The table lists ionisation energy, band gap and surface energy for 6 films with (11-20) faces that contain arsenic, all calculated with r2SCAN in GPAW.

\begin{tabular}{lrrrrr}
\hline
crystal & crystal structure & film & ionisation energy (eV) & band gap (eV) & surface energy (J/m²) \\
\hline
AlGaInAs3(11-20) & P3m1 & 8.2 Å & 5.4 & 1.5 & 0.653 \\
Al2SbAs(11-20) & P3m1 & 8.4 Å & 5.4 & 1.7 & 0.591 \\
MgCdAsCl(11-20) & P3m1 & 6.6 Å & 5.2 & 1.0 & 0.327 \\
In3AsP2(11-20) & P3m1 & 6.3 Å & 5.3 & 0.9 & 0.705 \\
Sr2Au2AsP(11-20) & P-6m2 & 8.8 Å & 3.8 & 0.7 & 0.816 \\
GaAs(11-20) & wurtzite & 10.2 Å & 5.4 & 1.6 & 0.627 \\
\hline
\end{tabular}

Sorting by band gap roughly sorts by ionisation energy as well, with a larger band gap usually meaning a higher ionisation energy. Compared with In3AsP2(11-20), MgCdAsCl(11-20) has a larger band gap, 1.0 eV against 0.9 eV, and nevertheless a lower ionisation energy, 5.2 eV against 5.3 eV.